# The density and volume per atom of elemental crystals

For 9 elemental crystals, the density and volume per atom were calculated with r2SCAN using VASP 6.6.1, and the results are given in the following table.

```
crystal       density (g/cm³)  volume per atom (Å³)
Ni (bcc)                 9.29                  10.5
Ga (P3_121)              6.21                  18.7
Zr (I4/mmm)              6.50                  23.3
Mg (Fmmm)                1.70                  23.8
In (R-3m)                7.22                  26.4
Ta (diamond)            10.93                  27.5
Br (I4/mmm)              4.44                  29.9
Bi (bcc)                11.16                  31.1
K (Pm-3m)                0.81                  80.1
```

- The density and the volume per atom did not appear to be related in any clear way for these crystals.
- Density was calculated from the mean atomic mass and the volume per atom. Their ratio, in u per Å³, was multiplied by 1.6605 to convert it to g/cm³.
- The volume per atom ranged from 10.5 Å³ for Ni to 80.1 Å³ for K.